The table lists the net spin moment per atom and Fermi velocity of 8 crystals of three elements, calculated with PBE in FLEUR MaX-R8.1. The crystal structures had been relaxed beforehand with PBEsol.

| crystal | structure | net moment per atom (μB) | mean Fermi velocity (×10⁵ m/s) |
|---|---|---|---|
| CoRhIr2 | C2/m | 0.47 | 4.0 |
| CoCuAg | P3m1 | 0.53 | 3.9 |
| TiMnGa2 | Pmmm | 0.57 | 3.2 |
| CoNi2Cu | P-6m2 | 0.70 | 2.9 |
| ZrCoN2 | R-3m | 0.24 | 2.8 |
| CoNi2Pt | P2/m | 0.84 | 2.6 |
| Mn2TeO | R-3m | 0.00 | 2.4 |
| LiErSe2 | R-3m | 0.74 | 0.3 |

In this set, Fermi velocity and net spin moment per atom do not appear to be related in any clear way. CoRhIr2 has the highest Fermi velocity in the table (4.0 ×10⁵ m/s), and LiErSe2 the lowest Fermi velocity (0.3 ×10⁵ m/s). For the 5 crystals that contain cobalt, the Fermi velocity averages 3.2 ×10⁵ m/s. The other crystals average 2.0 ×10⁵ m/s.